Poisson's ratio, bulk modulus and shear modulus across crystals of three elements

The table lists the Poisson's ratio, bulk modulus and shear modulus of 15 crystals of three elements, calculated with PET-OMat-S in UPET.

```
crystal   structure  Poisson's ratio  bulk modulus (GPa)  shear modulus (GPa)
ZnCdBi4        F222             0.37               26.98                 7.65
MgSnTe2        R-3m             0.27               42.31                23.34
Sc3InB        Pm-3m             0.24               75.91                47.20
Si12SnC3       P3m1             0.24               87.77                56.41
ThGd2Fe9        R3m             0.33               93.32                35.63
AgPd3Sn         R3m             0.44              100.35                12.48
Ca2CoO3        Immm             0.26              115.25                64.98
Al3Cu2Ru     P4/mmm             0.28              138.89                72.46
Ni2AgAu        C2/m             0.35              144.67                48.63
MgZn3O4       Pm-3m             0.30              157.28                71.05
Al2NiRh      P4/mmm             0.31              172.34                73.53
HfNbO4     P2_12_12             0.35              200.74                66.71
Cr2WSi6        C222             0.24              210.39               132.70
TaNbW2        F-43m             0.37              232.05                68.30
CoIrW          Imma             0.30              284.57               133.83
```

In general, the shear modulus is higher where the bulk modulus is higher, although the trend is not strict. The tendency does not hold for AgPd3Sn and Sc3InB. Although AgPd3Sn has a higher bulk modulus (100.35 GPa, against 75.91 GPa for Sc3InB), its shear modulus of 12.48 GPa is lower than the 47.20 GPa of Sc3InB. Separating the table into the 3 crystals that contain tungsten and the rest gives mean values of shear modulus of 111.61 GPa and 48.34 GPa, respectively.